This table contains calculated effective hole mass, electron affinity, band gap and effective electron mass for 7 sheets that contain iodine. Method: PBE+D3(BJ). Code: Quantum ESPRESSO.

```
crystal          form  hole mass (mₑ)  electron affinity (eV)  band gap (eV)  electron mass (mₑ)
LiIO4        2 layers            2.25                     6.3           2.03                 0.8
CdI2         2 layers            0.64                     3.9           2.31                 0.5
PbI2     single layer            1.14                     3.7           2.59                 0.3
MgPb3I8      2 layers            1.52                     3.6           2.52                 0.3
AuI          2 layers            0.39                     3.3           1.50                 0.7
LaIO         2 layers            0.58                     3.1           3.34                 0.6
MgI2     single layer            0.58                     2.7           3.63                 0.4
```

The electron affinity ranges from 2.7 eV for MgI2 to 6.3 eV for LiIO4. Crystals with a larger electron affinity tend to have a larger effective hole mass. An exception is CdI2: its electron affinity is larger than that of MgPb3I8 (3.9 eV against 3.6 eV), yet its effective hole mass is smaller (0.64 mₑ against 1.52 mₑ).